For 14 crystals of two elements, maximum atomic spin moment and density of states near the Fermi level were calculated with LDA using FLEUR. The results are given below. Structures used here come from an earlier relaxation with PBE. The mean atomic mass follows directly from the composition and is not a calculation result.

| crystal | structure | max. spin moment of an atom (μB) | mean atomic mass (u) | DOS within 0.2 eV of the Fermi level (states/eV per atom) |
|---|---|---|---|---|
| Ce2Sb | I4/mmm | 0.9 | 134.00 | 4.102 |
| CoO | rock salt | 2.4 | 37.47 | 2.105 |
| NiPt | WC type | 0.8 | 126.89 | 1.861 |
| Ni3Pt2 | I4/mmm | 0.7 | 113.25 | 1.778 |
| Ni5Pt | Pmmm | 0.7 | 81.42 | 1.752 |
| Mn2Pd | P-3m1 | 3.1 | 72.10 | 1.743 |
| FeNi | CsCl type | 2.7 | 57.27 | 1.712 |
| VRu | CsCl type | 0.0 | 76.01 | 1.633 |
| TiCo3 | I4/mmm | 1.1 | 56.17 | 1.438 |
| ScNi5 | P6/mmm | 0.0 | 56.40 | 1.308 |
| Co7Cu | P4/mmm | 1.6 | 59.51 | 1.199 |
| NiO | rock salt | 0.0 | 37.35 | 0.985 |
| FeB | Pnma | 1.1 | 33.33 | 0.823 |
| MnS | rock salt | 3.9 | 43.50 | 0.664 |

Sorting the entries by mean atomic mass does not produce any clear trend in maximum atomic spin moment. With almost equal mean atomic mass values, 57.27 u for FeNi and 56.40 u for ScNi5, the two differ clearly in maximum atomic spin moment: 2.7 μB against 0.0 μB.